For 10 crystals that contain niobium, the table gives the phonon-limited resistivity at 300 K and electron mean free path at 300 K as calculated with r2SCAN in the unnamed code.

```
crystal            resistivity from phonons at 300 K (μΩ cm)  electron mean free path at 300 K (nm)
NbMo2 (P4/mmm)                                             5                                  16.91
NbMo (Cmmm)                                                5                                  13.58
Nb2NiSi2 (Immm)                                           25                                  12.56
TiNb2Si2 (P4/mbm)                                         28                                  12.47
TaNb2MoC2 (P3m1)                                          22                                   8.30
Nb2PtSi2 (Immm)                                           27                                   7.83
Nb2AlN (P6_3/mmc)                                         33                                   7.31
TiNbSi4 (Amm2)                                            31                                   5.48
NbN (Cm)                                                  80                                   3.56
NbMoN (P3m1)                                              39                                   1.79
```

The electron mean free path at 300 K ranges from 1.79 nm for NbMoN to 16.91 nm for NbMo2. In general, the electron mean free path at 300 K is shorter for crystals whose phonon-limited resistivity at 300 K is higher. Against this tendency, Nb2NiSi2 has a higher phonon-limited resistivity at 300 K than TaNb2MoC2 (25 μΩ cm and 22 μΩ cm) and still a longer electron mean free path at 300 K (12.56 nm and 8.30 nm). Averaged over the 3 crystals that contain nitrogen, the electron mean free path at 300 K is 4.22 nm. The remaining crystals average 11.02 nm.